## Overview of minimum optical phonon frequency, volume per atom, maximum zone-centre phonon frequency without LO shift and transverse speed of sound in crystals that contain carbon

Below are the minimum optical phonon frequency, volume per atom, maximum zone-centre phonon frequency without LO shift and transverse speed of sound of 11 crystals that contain carbon. All values come from LDA calculations run in the unnamed code.

| crystal | min. optical phonon at Γ (cm⁻¹) | volume per atom (Å³) | max. phonon at Γ, no LO shift (cm⁻¹) | transverse speed of sound (km/s) |
|---|---|---|---|---|
| Tl4C3 (R-3m) | 32 | 18.3 | 453.8 | 1.750 |
| Si2Pb3C (I-4m2) | 35 | 25.0 | 426.7 | 1.867 |
| Na2PdC2 (P-3m1) | 93 | 17.0 | 1878.3 | 2.602 |
| Si2Sn3C (I-4m2) | 58 | 22.4 | 470.0 | 2.831 |
| ZrHfC (Pmn2_1) | 44 | 16.0 | 629.5 | 3.023 |
| Hf4CN2 (I4/mmm) | 130 | 13.0 | 666.5 | 3.069 |
| Sc4C3 (R-3m) | 100 | 15.2 | 619.2 | 3.523 |
| Si2Ge3C (I-4m2) | 88 | 17.5 | 547.8 | 3.845 |
| SiSn3C4 (P-43m) | 142 | 14.0 | 706.1 | 4.073 |
| TiSiC2 (P3m1) | 61 | 11.3 | 836.7 | 4.606 |
| Si3SnC4 (P-43m) | 222 | 11.3 | 800.7 | 5.769 |

The largest and smallest values of transverse speed of sound are found for Si3SnC4 (5.769 km/s) and Tl4C3 (1.750 km/s) respectively. Crystals with a larger volume per atom tend to have a lower transverse speed of sound, though not without exception. Si2Ge3C is an exception to this: its volume per atom is larger than that of ZrHfC (17.5 Å³ against 16.0 Å³), yet its transverse speed of sound is higher (3.845 km/s against 3.023 km/s). Crystals that contain tin, 3 in total, average 4.224 km/s in transverse speed of sound, compared with 3.036 km/s for the remaining ones. Moving down the group in Si2Ge3C 3.845 km/s, Si2Sn3C 2.831 km/s, Si2Pb3C 1.867 km/s, the transverse speed of sound drops steadily. Volumes calculated with LDA are usually slightly smaller than measured ones, which makes the densities slightly too high.